**Shear modulus and bulk modulus of crystals of space group P3m1 that contain yttrium: calculated values**

Please find below the shear modulus and bulk modulus of 14 crystals of space group P3m1 that contain yttrium, which I calculated with SevenNet-0 in SevenNet.

```
crystal      shear modulus (GPa)  bulk modulus (GPa)
YScAlN3                     86.9               207.4
YScInN3                     69.6               151.2
YAlInN3                     69.4               181.3
YScAl2In2N6                 68.0               182.1
YScN2                       48.5               124.8
YAlIn2N4                    41.3               118.4
Y3AlIn2N6                   35.9               115.3
YBiO3                       33.6               108.8
YInN2                       32.0               102.6
YAlN2                       30.7               117.2
LaLuY2O6                    27.3               132.4
La2LuY3O9                   26.2               129.3
YScIn                        9.0                55.5
LaY                          4.7                30.0
```

There is a general tendency for the bulk modulus to be higher where the shear modulus is higher. For Y3AlIn2N6 and LaLuY2O6 the tendency is reversed. The shear modulus is 35.9 GPa for Y3AlIn2N6 and 27.3 GPa for LaLuY2O6, while the bulk modulus is 115.3 GPa and 132.4 GPa, so that the bulk modulus of Y3AlIn2N6 is lower despite its higher shear modulus. The tendency does not hold for YBiO3 and La2LuY3O9 either. Of these two, YBiO3 has the higher shear modulus (33.6 GPa versus 26.2 GPa), and yet its bulk modulus of 108.8 GPa is lower than that of La2LuY3O9, which is 129.3 GPa. In the table, YScAlN3 has the highest bulk modulus and LaY the lowest bulk modulus, with values of 207.4 GPa and 30.0 GPa respectively.